The following table holds calculated degree of spin polarisation near the Fermi level and density of states near the Fermi level for 7 crystals that contain lanthanum. The calculations used PBEsol and were run in Quantum ESPRESSO. These calculations leave open whether all the crystals can be made, and a number of them exist only on paper.

```
crystal	degree of spin polarisation (%)	DOS within 0.2 eV of the Fermi level (states/eV per atom)
La2MnFeO6 (R-3)	100.0	0.298
LaMn2Ag3 (P6/mmm)	42.9	0.823
LaTi2FeO6 (I-42m)	61.4	0.522
La2ScFeO6 (P4/mmm)	76.5	0.385
La2HfMnO6 (P4/mmm)	49.6	0.384
La2MoN2O2 (P-6m2)	31.7	0.272
La2VCuS6 (Fm-3m)	50.9	0.553
```

The table shows no clear relation between degree of spin polarisation near the Fermi level and density of states near the Fermi level. The highest degree of spin polarisation near the Fermi level in the table belongs to La2MnFeO6, the lowest degree of spin polarisation near the Fermi level to La2MoN2O2. Among the crystals, 3 contain iron. Their degrees of spin polarisation near the Fermi level average 79.3 %, those of the others 43.8 %.